## Calculated density of states near the Fermi level, lattice parameter a and density across crystals of space group P3m1 that contain nitrogen

Here we have 6 crystals of space group P3m1 that contain nitrogen. Their density of states near the Fermi level, lattice parameter a and density were computed with MS2, using VASP 6.6.1. The mean atomic mass column is not a result of the calculations but follows from the formula.

\begin{tabular}{lrrrr}
\hline
crystal & DOS within 0.2 eV of the Fermi level (states/eV per atom) & a (Å) & density (g/cm³) & mean atomic mass (u) \\
\hline
Ti2NbCN2 & 0.367 & 3.053 & 6.28 & 38 \\
Ti2MoCN2 & 0.426 & 3.016 & 6.52 & 39 \\
Ti2WCN2 & 0.430 & 3.019 & 9.00 & 53 \\
HfTaVN3 & 0.565 & 3.088 & 12.24 & 75 \\
HfTaNbN3 & 0.405 & 3.128 & 12.51 & 82 \\
HfTaWN3 & 0.383 & 3.087 & 15.29 & 98 \\
\hline
\end{tabular}

Looking at the lattice parameter a, HfTaNbN3 sits at the top with 3.128 Å, while Ti2MoCN2 is at the bottom with 3.016 Å. The lattice parameter a and the mean atomic mass tend to go up together: where the lattice parameter a is larger, the mean atomic mass is mostly higher as well. The tendency does not hold for Ti2NbCN2 and Ti2MoCN2. The lattice parameter a is 3.053 Å for Ti2NbCN2 and 3.016 Å for Ti2MoCN2, while the mean atomic mass is 38 u and 39 u respectively, so the mean atomic mass of Ti2NbCN2 is lower. Among the crystals that contain tantalum, 3 in number, the mean lattice parameter a is 3.101 Å. For the other crystals it is 3.029 Å.